In this table, 11 crystals of space group Cm that contain selenium appear with their density and maximum zone-centre phonon frequency without LO shift. None of the numbers were measured. All were calculated with MACE-MPA-0 in MACE.

| crystal | density (g/cm³) | max. phonon at Γ, no LO shift (cm⁻¹) |
|---|---|---|
| InCoAgSe3 | 5.58 | 215.3 |
| InCd2AgSe4 | 5.32 | 197.2 |
| Na3Tl2Ag3Se4 | 5.41 | 239.6 |
| ZnHgSe2 | 6.49 | 191.6 |
| Zn2SnTe2Se | 5.15 | 182.4 |
| Mg2Cd6Se5S3 | 4.50 | 330.2 |
| In4Se2SCl | 4.75 | 265.7 |
| MnCd5Te4Se2 | 5.27 | 195.9 |
| Nb5Se3S | 7.31 | 295.1 |
| ZrHf2SiSe8 | 5.55 | 277.7 |
| Cu2HgSiTe3Se | 6.14 | 330.2 |

Sorting the entries by maximum zone-centre phonon frequency without LO shift does not put them in any recognisable order of density. Averaged over the 3 crystals that contain sulfur, the maximum zone-centre phonon frequency without LO shift is 297.0 cm⁻¹, against 228.7 cm⁻¹ for the rest.

As with any set of calculations of this kind, it remains open whether every crystal can be made. Some are known only on paper.